The table below gives the band gap and maximum atomic spin moment of 10 crystals that contain cadmium, calculated with HSE03 in VASP 6.6.1. The structures used had previously been relaxed with PBEsol. Unlike the other values, the mean atomic mass is fixed by the formula and was not calculated.

\begin{tabular}{lrrr}
\hline
crystal & band gap (eV) & mean atomic mass (u) & max. spin moment of an atom (μB) \\
\hline
MnCdAu2Cl6 (R3) & 2.7 & 77 & 4.54 \\
MnCdAg2Cl6 (R3) & 3.2 & 60 & 4.54 \\
MnCdSe2 (P3m1) & 1.4 & 81 & 4.50 \\
MnCdTe2 (P3m1) & 1.5 & 106 & 4.50 \\
MnCdS2 (P3m1) & 1.8 & 58 & 4.49 \\
MnCdBi2 (P4/nmm) & 0.0 & 146 & 4.21 \\
Cr2CdSe4 (spinel) & 1.1 & 76 & 3.14 \\
Cr2CdS4 (spinel) & 1.6 & 49 & 3.04 \\
Mn2Cd2O7 (Fd-3m) & 0.0 & 41 & 2.94 \\
Cd2Re2O7 (Fd-3m) & 0.0 & 64 & 1.75 \\
\hline
\end{tabular}

For the 7 crystals that contain manganese, the maximum atomic spin moment averages 4.25 μB. The remaining entries average 2.64 μB. On the whole, a larger band gap goes with a larger maximum atomic spin moment. The tendency does not hold for Cr2CdS4 and MnCdSe2. Here the crystal with the larger band gap, Cr2CdS4 (1.6 eV against 1.4 eV), has the smaller maximum atomic spin moment (3.04 μB against 4.50 μB).